## A comparison of crystals that contain tungsten by elastic constant C44, elastic constant C12, formation energy and transverse speed of sound

I used UPET 0.3.1 with PET-OMAD-S to calculate the elastic constant C44, elastic constant C12, formation energy and transverse speed of sound for 14 crystals that contain tungsten. The table gives the values I obtained.

| crystal | structure | C44 (GPa) | C12 (GPa) | formation energy (eV/atom) | transverse speed of sound (km/s) |
|---|---|---|---|---|---|
| AlRh2W | P4/mmm | 156.9 | 118.31 | -0.5978 | 3.206 |
| TiAl7Rh3W | P312 | 55.4 | 122.33 | -0.4273 | 2.955 |
| VW4Si10 | I4/mmm | 169.6 | 125.69 | -0.4641 | 4.279 |
| AlW3 | Pm-3n | 104.1 | 129.39 | -0.0349 | 2.857 |
| HfTiWC3 | P3m1 | 204.2 | 148.19 | -0.6660 | 3.910 |
| VWC | I-4m2 | 78.6 | 157.61 | -0.2142 | 2.810 |
| WMo | CsCl type | 99.4 | 198.13 | -0.0052 | 2.680 |
| VW3N4 | P-6m2 | 121.6 | 201.84 | -0.6156 | 3.283 |
| AlWN2 | P3m1 | 73.9 | 204.54 | -0.7687 | 3.223 |
| W3Mo4 | R3m | 110.8 | 204.98 | -0.0029 | 2.699 |
| W2SiC | P-6m2 | 241.1 | 205.74 | -0.1241 | 3.400 |
| WN | WC type | 79.7 | 212.51 | -0.2957 | 2.708 |
| ZrWN | P4/nmm | 37.2 | 233.76 | -0.3194 | 2.137 |
| Ti2WN3 | I4/mmm | 76.2 | 299.82 | -1.3019 | 3.650 |

Of all the crystals in the table, VW4Si10 has the highest transverse speed of sound (4.279 km/s) and ZrWN the lowest (2.137 km/s). When I compared the formation energy with the transverse speed of sound, a higher formation energy was most of the time linked to a lower transverse speed of sound. I noticed at least one case that does not fit. With -0.4641 eV/atom, the formation energy of VW4Si10 is higher than the -0.7687 eV/atom of AlWN2, but the transverse speed of sound of VW4Si10 is higher, at 4.279 km/s against 3.223 km/s. A further exception in my data is AlW3 compared with ZrWN. Although the formation energy of AlW3 is higher (-0.0349 eV/atom, against -0.3194 eV/atom for ZrWN), its transverse speed of sound is higher, at 2.857 km/s compared with 2.137 km/s.